Elastic constant C12, elastic constant C33 and Debye temperature of crystals that contain gold

The table lists the elastic constant C12, elastic constant C33 and Debye temperature of 8 crystals that contain gold, calculated with r2SCAN in VASP.

```
crystal     structure  C12 (GPa)  C33 (GPa)  elastic Debye temperature (K)
BaAuBi       P6_3/mmc         48         53                         168.16
Au2HgSiTe4      I-42m         44         61                         154.71
AlAuTe2         I-42d         46         72                         190.73
LaAu3          P4/mmm         73        102                         114.51
AuPd2Sn        P4/mmm        127        181                         212.20
Au4W             I4/m        174        209                         167.12
AuSi        NiAs type        108        231                         178.21
InAu2          I4/mmm         80        239                         119.03
```

With 239 GPa, the elastic constant C33 of InAu2 is the highest in the set. With 53 GPa, that of BaAuBi is the lowest. Crystals with a higher elastic constant C12 tend to have a higher elastic constant C33, although not without exception. AuPd2Sn and InAu2 do not follow this trend. AuPd2Sn has the higher elastic constant C12 (127 GPa against 80 GPa), but its elastic constant C33 is lower (181 GPa against 239 GPa).